# Density, band gap and mean nearest-neighbour distance of crystals of space group I-4 that contain arsenic

This table contains 17 crystals of space group I-4 that contain arsenic. Their density, band gap and mean nearest-neighbour distance were computed with PBEsol in GPAW 26.7.0.

| crystal | density (g/cm³) | band gap (eV) | mean nearest-neighbour distance (Å) |
|---|---|---|---|
| Cd2GeSnAs4 | 5.6 | 0.000 | 2.517 |
| Ga4SbAs5 | 5.1 | 0.000 | 2.507 |
| VZn2BAs4 | 5.3 | 0.000 | 2.206 |
| ZnCdGe2As4 | 5.5 | 0.000 | 2.467 |
| NbZn2BAs4 | 5.5 | 0.000 | 2.226 |
| GaIn2SbAs4 | 5.3 | 0.000 | 2.569 |
| AlGaIn2As4 | 5.1 | 0.367 | 2.505 |
| Be2SiSnAs4 | 4.7 | 0.580 | 2.308 |
| V2AsPO8 | 2.6 | 0.703 | 1.678 |
| Mg2SiSnAs4 | 4.0 | 1.034 | 2.457 |
| BeCdSi2As4 | 4.7 | 1.043 | 2.346 |
| MgCdSi2As4 | 4.3 | 1.102 | 2.428 |
| Al5As4P | 3.4 | 1.346 | 2.419 |
| Al4GaAs5 | 4.0 | 1.352 | 2.461 |
| InAsS4 | 3.5 | 1.624 | 2.239 |
| BiAsO4 | 4.1 | 3.306 | 1.800 |
| Al2AsPO8 | 2.5 | 4.684 | 1.644 |

As a rule, crystals whose band gap is larger have a lower density. The tendency is not followed by BiAsO4 and V2AsPO8. Although the band gap of BiAsO4 is larger (3.306 eV against 0.703 eV), its density is higher than that of V2AsPO8 (4.1 g/cm³ against 2.6 g/cm³).

Whether each of these crystals can actually be made is not established by such calculations. Some of them are known only on paper.